### Calculated bulk modulus and mean nearest-neighbour distance in crystals of four elements

Here 7 crystals of four elements are listed with bulk modulus and mean nearest-neighbour distance. These values were calculated in VASP with PBEsol.

| crystal | bulk modulus (GPa) | mean nearest-neighbour distance (Å) |
|---|---|---|
| Ba2ZrPdO6 (Fm-3m) | 167.33 | 2.180 |
| ZnCu2SiS4 (I-4) | 90.37 | 2.205 |
| Sc2GaInS6 (R3) | 85.14 | 2.482 |
| Ga2InSbAs2 (Imm2) | 57.46 | 2.517 |
| Al3GaSb3P (Cm) | 59.11 | 2.519 |
| In3CuP2Te2 (P-4m2) | 57.74 | 2.555 |
| AlIn3Sb2P2 (R3m) | 53.87 | 2.610 |

The bulk modulus and the mean nearest-neighbour distance tend to move in opposite directions in this table. The tendency fails for Al3GaSb3P and Ga2InSbAs2. The bulk modulus is 59.11 GPa for Al3GaSb3P and 57.46 GPa for Ga2InSbAs2. The mean nearest-neighbour distance is 2.519 Å for Al3GaSb3P and 2.517 Å for Ga2InSbAs2, so that of Al3GaSb3P is larger. Split the table by whether the crystals contain antimony. The 3 that do have a mean bulk modulus of 56.81 GPa. The others have a mean of 100.15 GPa. Of the crystals in the table, Ba2ZrPdO6 has the highest bulk modulus, at 167.33 GPa. The lowest bulk modulus belongs to AlIn3Sb2P2, at 53.87 GPa.